**Mean nearest-neighbour distance and density of crystals of space group Amm2**

Below are 12 crystals of space group Amm2. For each one the table gives the mean nearest-neighbour distance and density, as calculated with MACE-MPA-0 in MACE.

```
crystal        mean nearest-neighbour distance (Å)  density (g/cm³)
Mg14HfSn                                      3.08             2.94
Sr4Ga2PN                                      2.79             3.90
Al5Cu                                         2.71             3.52
ZrTiSi4                                       2.54             4.48
ZrTiSeS3                                      2.47             3.90
TaNbMo2P4                                     2.46             8.26
In3Pt3BC                                      2.35             8.89
SrZr2PbO6                                     2.15             6.32
Hf2TlSbO6                                     2.12             8.85
KScNb2O6                                      2.10             4.50
Zr2HfTiPb4O12                                 2.09             8.12
YNiC2                                         1.84             5.75
```

A larger mean nearest-neighbour distance mostly comes with a lower density in this table, though not in every case. Counterexample: In3Pt3BC, mean nearest-neighbour distance 2.35 Å, density 8.89 g/cm³, against YNiC2, mean nearest-neighbour distance 1.84 Å, density 5.75 g/cm³. The mean nearest-neighbour distance is larger for In3Pt3BC, the density higher. Likewise, the mean nearest-neighbour distance of TaNbMo2P4 (2.46 Å) is larger than that of KScNb2O6 (2.10 Å), yet the density of TaNbMo2P4 is higher, at 8.26 g/cm³ against 4.50 g/cm³.